I ran MACE-MPA-0 calculations in MACE for 9 point defects in crystals that contain gallium, and the table gives the resulting change in volume per atom and distance to the site's neighbours.

| crystal | crystal structure | defect | change in volume (%) | mean distance to neighbours (Å) |
|---|---|---|---|---|
| ScAl2GaN4 | P-42m | Ge-doped, cell of 32 atoms | -0.01 | 1.92 |
| AlGa7N8 | P3m1 | 4.17% C | 0.35 | 1.96 |
| GaCuS2 | I-42d | 25% Hg | 3.91 | 2.55 |
| Ga2InN3 | P-3m1 | Cd-doped, cell of 24 atoms | -0.16 | 2.38 |
| Ga2Te3 | I4_1md | Ti-doped, cell of 30 atoms | 0.75 | 2.73 |
| Ga4Ag4TeSeS6 | P1 | 25% Mg | 2.24 | 2.49 |
| GaInO3 | P6_3/mmc | Se-doped, cell of 30 atoms | 5.28 | 2.48 |
| Ga3SbAsP | Imm2 | 6.67% Pb | 2.53 | 2.80 |
| AlGa2PN2 | Cm | 25% Zn | 0.52 | 2.16 |

As a rule, though not without exceptions, a larger change in volume per atom goes together with a larger distance to the site's neighbours in this table. An exception is Se-doped GaInO3: its change in volume per atom (5.28 %) is larger than that of Ti-doped Ga2Te3 (0.75 %), yet its distance to the site's neighbours (2.48 Å) is smaller than that of Ti-doped Ga2Te3 (2.73 Å).